**A table of maximum atomic spin moment and maximum gap near the Fermi level for antimony-doped crystals**

Each row of the table below is one of 7 antimony-doped crystals. The columns give the maximum atomic spin moment and maximum gap near the Fermi level, which we calculated with LDA in SIESTA. The structures used here came from an earlier relaxation with r2SCAN.

| crystal | crystal structure | defect | max. spin moment of an atom (μB) | max. gap near the Fermi level (eV) |
|---|---|---|---|---|
| Mg2AlAgTe4 | I-42m | Sb-doped, cell of 40 atoms | 0.42 | 1.308 |
| ZrO2 | P2_1/c | Sb-doped, cell of 48 atoms | 0.27 | 1.641 |
| TiSiC2 | P3m1 | Sb-doped, cell of 32 atoms | 0.13 | 0.966 |
| MgTe | wurtzite | Sb-doped, cell of 36 atoms | 0.47 | 1.952 |
| LiNbO3 | R3c | Sb-doped, cell of 40 atoms | 0.00 | 1.776 |
| SrSiO3 | C2/c | Sb-doped, cell of 30 atoms | 0.31 | 2.097 |
| SnS2 | – | Sb-doped, sheet, cell of 36 atoms | 0.37 | 0.721 |

Looking down the maximum gap near the Fermi level column, we found the largest value for Sb-doped SrSiO3 (2.097 eV) and the smallest for Sb-doped SnS2 (0.721 eV). We looked for a trend between the maximum gap near the Fermi level and the maximum atomic spin moment and did not find one in this table. Among the crystals, 3 contain oxygen. Their mean maximum gap near the Fermi level was 1.838 eV, while the others had a mean maximum gap near the Fermi level of 1.237 eV.